We calculated the band gaps of 9 crystals of three elements. The calculations used HSE06 and were run in VASP. Relaxation of the structures was done earlier, with PBEsol. The calculations do not give the mean atomic mass. It is derived from the formula of each crystal.

| crystal | structure | band gap (eV) | mean atomic mass (u) |
|---|---|---|---|
| MgHfN2 | I4_1/amd | 1.779 | 57.7 |
| HfGe2N4 | R3m | 2.194 | 54.3 |
| Pt3SnTe8 | C2/m | 0.000 | 143.7 |
| ZnSiO3 | Cm | 2.764 | 28.3 |
| SnPbTe2 | R-3m | 0.590 | 145.3 |
| Hg5TeSe4 | I-4m2 | 0.000 | 144.6 |
| Na2Zn3Te4 | P-43m | 1.855 | 83.6 |
| Cd5PbS6 | P3m1 | 2.127 | 80.1 |
| Zr3Si3N8 | R3 | 3.688 | 33.6 |

The mean atomic mass and the band gap tend to move in opposite directions. A higher mean atomic mass usually comes with a smaller band gap. SnPbTe2 and Pt3SnTe8 break the tendency. With 145.3 u, SnPbTe2 has a higher mean atomic mass than Pt3SnTe8, which has 143.7 u. Yet the band gap of SnPbTe2, 0.590 eV, is larger than that of Pt3SnTe8, 0.000 eV. Of the crystals in the table, 4 contain tellurium. They average 0.611 eV in band gap. The remaining crystals average 2.510 eV.